The table lists the shear modulus, Poisson's ratio and density of 9 crystals that contain oxygen, as calculated with MACE-MPA-0+D3(BJ) in MACE 0.3.16.

| crystal | shear modulus (GPa) | Poisson's ratio | density (g/cm³) |
|---|---|---|---|
| MgH2O2 (P-3m1) | 47.57 | 0.210 | 2.4 |
| Sc3Al2Ga2InO12 (R3) | 88.34 | 0.285 | 5.1 |
| AuSbO4 (C2/c) | 19.02 | 0.276 | 6.3 |
| Ba3Ti2SnO9 (Amm2) | 80.22 | 0.229 | 6.3 |
| RbScHf2O6 (Amm2) | 70.53 | 0.282 | 6.9 |
| LuYO3 (R32) | 69.56 | 0.298 | 7.4 |
| Lu2AlGaO6 (P-6m2) | 80.95 | 0.296 | 7.8 |
| LaLu5Sc2O12 (Cm) | 58.33 | 0.321 | 8.2 |
| Lu2GaInO6 (R3) | 67.76 | 0.318 | 8.5 |

As a general tendency, the Poisson's ratio is higher where the density is higher. One exception concerns AuSbO4 and Sc3Al2Ga2InO12. The density is higher for AuSbO4 (6.3 g/cm³) than for Sc3Al2Ga2InO12 (5.1 g/cm³), while the Poisson's ratio of AuSbO4, at 0.276, is lower than that of Sc3Al2Ga2InO12, at 0.285. Of all crystals listed, LaLu5Sc2O12 has the highest Poisson's ratio (0.321), while MgH2O2 has the lowest (0.210). For the 4 crystals that contain lutetium, the Poisson's ratio averages 0.308. The other crystals average 0.256.